Minimum optical phonon frequency, elastic constant C33 and shear modulus across a set of crystals of space group R3m that contain sulfur

Below are the minimum optical phonon frequency, elastic constant C33 and shear modulus of 13 crystals of space group R3m that contain sulfur. All values were calculated with MACE-MPA-0 using MACE.

| crystal | min. optical phonon at Γ (cm⁻¹) | C33 (GPa) | shear modulus (GPa) |
|---|---|---|---|
| Zn4CdTeS4 | 30.55 | 112.3 | 21.8 |
| Zn3Cd2Se2S3 | 30.26 | 106.7 | 20.9 |
| Mg2Zn2CdS5 | 34.77 | 106.7 | 21.6 |
| Zn4Te2SeS | 32.29 | 95.1 | 20.7 |
| InCdSbS | 37.31 | 84.0 | 16.2 |
| Hf4TeS7 | 42.61 | 82.2 | 23.1 |
| Mg3Cd2Se2S3 | 31.88 | 80.3 | 16.1 |
| CdHg4TeS4 | 17.69 | 76.1 | 13.7 |
| CdPbSeS | 52.47 | 73.1 | 18.1 |
| Hg4Te2SeS | 20.45 | 68.9 | 14.4 |
| Cd4Te2SeS | 23.20 | 66.5 | 12.9 |
| YInS2 | 37.34 | 37.6 | 16.5 |
| EuTlSeS | 42.95 | 31.8 | 13.5 |

On the whole, the shear modulus follows the elastic constant C33 upward, although some crystals may not fit the trend. A case that breaks the pattern is CdHg4TeS4 next to YInS2. Its elastic constant C33 is higher, 76.1 GPa compared with 37.6 GPa, and still its shear modulus is lower, 13.7 GPa compared with 16.5 GPa.

These calculations don't settle whether each crystal can be made. A few of them exist only on paper so far.